For 8 point defects in crystals that contain chlorine we calculated the maximum gap near the Fermi level and maximum atomic spin moment with LDA in CP2K, and the table collects those values. Just so it's clear, the relaxation of the structures was done earlier, with r2SCAN.

```
crystal,crystal structure,defect,max. gap near the Fermi level (eV),max. spin moment of an atom (μB)
NaCl,rock salt,"Cl vacancy, cell of 31 atoms",3.81,0.17
KCl,rock salt,25% O,3.03,1.03
Cs3BrCl2,P-3m1,"O-doped, cell of 24 atoms",2.75,1.01
ZnSiCl6,R-3,"Zn vacancy, cell of 31 atoms",2.36,0.15
K2BrClO6,R3m,"Cl vacancy, cell of 69 atoms",1.96,0.38
MnH4Cl2O2,C2/m,"Cu interstitial, cell of 37 atoms",1.83,4.61
TlCl,Cmcm,"Te-doped, cell of 24 atoms",1.62,0.57
SbTeCl,–,"Sb vacancy, sheet, cell of 35 atoms",0.97,0.33
```

Knowing the maximum gap near the Fermi level of a crystal in this table doesn't really tell you much about its maximum atomic spin moment. The maximum atomic spin moment spans from 0.15 μB for the Zn vacancy in ZnSiCl6 up to 4.61 μB for the Cu interstitial in MnH4Cl2O2.